We calculate the volume per atom and minimum direct gap of 9 crystals that contain zinc with PBE+D4 in CP2K, and the table below gives the results. The column of mean atomic masses needs no calculation, since the formula fixes it.

| crystal | structure | volume per atom (Å³) | mean atomic mass (u) | minimum direct gap (eV) |
|---|---|---|---|---|
| Zn2CdO3 | Imm2 | 13.51 | 48.5 | 0.1 |
| ZnCd3Te2Se2 | Pm | 30.23 | 102.0 | 0.4 |
| Zn3CdHgTe5 | Cm | 31.00 | 114.7 | 0.5 |
| ZnCdTe2 | P3m1 | 31.78 | 108.2 | 0.8 |
| MgZnO2 | R3m | 12.26 | 30.4 | 1.5 |
| Mg3ZnS4 | P-6m2 | 20.43 | 33.3 | 1.6 |
| Mg5ZnS6 | Cmmm | 17.35 | 31.6 | 1.7 |
| ZnS | zinc blende | 19.56 | 48.7 | 2.1 |
| Mg3ZnO4 | Pm-3m | 9.78 | 25.3 | 3.2 |

The volume per atom is largest for ZnCdTe2, at 31.78 Å³, and smallest for Mg3ZnO4, at 9.78 Å³. We see volume per atom and mean atomic mass move together in most rows: a crystal with a larger volume per atom usually has a higher mean atomic mass. ZnCdTe2 and Zn3CdHgTe5 go against this tendency: ZnCdTe2 has the larger volume per atom (31.78 Å³ against 31.00 Å³), yet its mean atomic mass is lower, 108.2 u against 114.7 u.